The substitution energy, change in volume per atom, distance to the site's neighbours and maximum gap near the Fermi level of phosphorus-doped crystals

The values in the table were not taken from experiment but calculated with r2SCAN in VASP: they gave the substitution energy, change in volume per atom, distance to the site's neighbours and maximum gap near the Fermi level of 9 phosphorus-doped crystals.

| crystal | crystal structure | defect | substitution energy (eV) | change in volume (%) | mean distance to neighbours (Å) | max. gap near the Fermi level (eV) |
|---|---|---|---|---|---|---|
| AlAgO2 | P6_3/mmc | P-doped, cell of 32 atoms | 6.6 | 6.142 | 2.487 | 0.572 |
| SiCO4 | I4_1md | P-doped, cell of 24 atoms | 7.0 | 3.620 | 1.592 | 1.719 |
| TiSn3S8 | R-3m | P-doped, cell of 24 atoms | 2.2 | 1.706 | 2.585 | 0.598 |
| CaC2 | C2/c | P-doped, cell of 24 atoms | 1.2 | 1.589 | 1.610 | 1.725 |
| Cr2S3 | R-3 | P-doped, cell of 30 atoms | 2.0 | -0.442 | 2.415 | 0.300 |
| Si9Ge | R3m | P-doped, cell of 30 atoms | 0.5 | -0.659 | 2.371 | 0.745 |
| Si4Ge | Cm | P-doped, cell of 30 atoms | 0.4 | -0.781 | 2.358 | 0.839 |
| GeC | zinc blende | P-doped, cell of 32 atoms | 1.0 | -1.505 | 1.832 | 1.855 |
| Al4SbAs3 | P-43m | P-doped, cell of 32 atoms | -1.2 | -2.394 | 2.386 | 1.309 |

Reading down the column, we found the highest substitution energy for P-doped SiCO4 (7.0 eV) and the lowest substitution energy for P-doped Al4SbAs3 (-1.2 eV). When the crystals were compared by change in volume per atom and by substitution energy, a larger change in volume per atom was mostly matched by a higher substitution energy. For P-doped AlAgO2 compared with P-doped SiCO4, the tendency was reversed. The change in volume per atom was 6.142 % against 3.620 %, while the substitution energy was 6.6 eV against 7.0 eV, so P-doped AlAgO2 had the larger change in volume per atom and still the lower substitution energy.

All defects were taken as neutral. Their energies referred to atoms exchanged with the pure elements.